## Density and mean nearest-neighbour distance computed for crystals that contain boron

For 14 crystals that contain boron, density and mean nearest-neighbour distance were computed at the PBEsol level with VASP, as listed below. Mean atomic mass comes from the formula, not from the calculations.

| crystal | structure | density (g/cm³) | mean nearest-neighbour distance (Å) | mean atomic mass (u) |
|---|---|---|---|---|
| Al8Ge5B | R-3m | 3.464 | 2.45 | 42.13 |
| AlBN2 | P4/mmm | 3.909 | 1.91 | 16.45 |
| Al2GaBAs4 | P3m1 | 4.390 | 2.31 | 54.27 |
| Mg3PbB | Pm-3m | 4.864 | 2.51 | 58.18 |
| AlB2SbAs2 | P3m1 | 4.882 | 2.20 | 53.37 |
| Y2AlBN4 | Pm | 5.076 | 1.85 | 33.95 |
| In4BSb2P3 | Cm | 5.364 | 2.39 | 80.65 |
| V5SiB2 | I4/mcm | 5.781 | 2.17 | 38.05 |
| In4B2Sb2AsP3 | Cm | 5.888 | 2.36 | 74.36 |
| Zr2NbB6 | R-3m | 6.454 | 2.03 | 37.80 |
| AlInFe4B4 | Cmmm | 7.091 | 2.02 | 40.84 |
| NbB | rock salt | 7.195 | 2.29 | 51.86 |
| AlPd6BBi | P-6 | 11.135 | 2.41 | 98.37 |
| FeW2B2 | Immm | 14.588 | 2.10 | 89.03 |

The mean nearest-neighbour distance is largest for Mg3PbB at 2.51 Å and smallest for Y2AlBN4 at 1.85 Å. The mean atomic mass and the mean nearest-neighbour distance tend to increase together across the table. The trend breaks for FeW2B2 and Al8Ge5B. Although the mean atomic mass of FeW2B2 is higher, at 89.03 u against 42.13 u, its mean nearest-neighbour distance of 2.10 Å is smaller than the 2.45 Å of Al8Ge5B. These results say nothing about whether each crystal can be made. Some exist only on paper so far.